**Density, volume per atom and formation energy for a set of crystals of space group P6/mmm that contain copper**

The following values of density, volume per atom and formation energy were calculated for 9 crystals of space group P6/mmm that contain copper with SevenNet-0, using SevenNet. Unlike the other columns, the mean atomic mass follows directly from the formula.

| crystal | density (g/cm³) | mean atomic mass (u) | volume per atom (Å³) | formation energy (eV/atom) |
|---|---|---|---|---|
| LaCu2 | 7.2 | 89 | 20.6 | -0.2305 |
| YCu5 | 7.5 | 68 | 14.9 | -0.1870 |
| CaCu5 | 6.5 | 60 | 15.2 | -0.1291 |
| SrGdCu10 | 7.8 | 73 | 15.6 | -0.1261 |
| SrLaCu10 | 7.5 | 72 | 15.9 | -0.1251 |
| Zn4NiCu | 8.1 | 64 | 13.1 | -0.1168 |
| SrScCu10 | 7.1 | 64 | 15.0 | -0.0944 |
| Zn4CuRu | 8.6 | 71 | 13.8 | -0.0882 |
| Zn4FeCu | 7.8 | 63 | 13.5 | 0.0299 |

Of the crystals listed, LaCu2 has the largest volume per atom (20.6 Å³) and Zn4NiCu the smallest volume per atom (13.1 Å³). The formation energy is mostly lower where the volume per atom is larger, though not in every case. SrLaCu10 and YCu5 run against this tendency: SrLaCu10 has the larger volume per atom (15.9 Å³ against 14.9 Å³), yet its formation energy is higher (-0.1251 eV/atom against -0.1870 eV/atom). Zn4CuRu and Zn4NiCu form a further exception: Zn4CuRu has the larger volume per atom (13.8 Å³ against 13.1 Å³), yet its formation energy is higher than that of Zn4NiCu (-0.0882 eV/atom against -0.1168 eV/atom).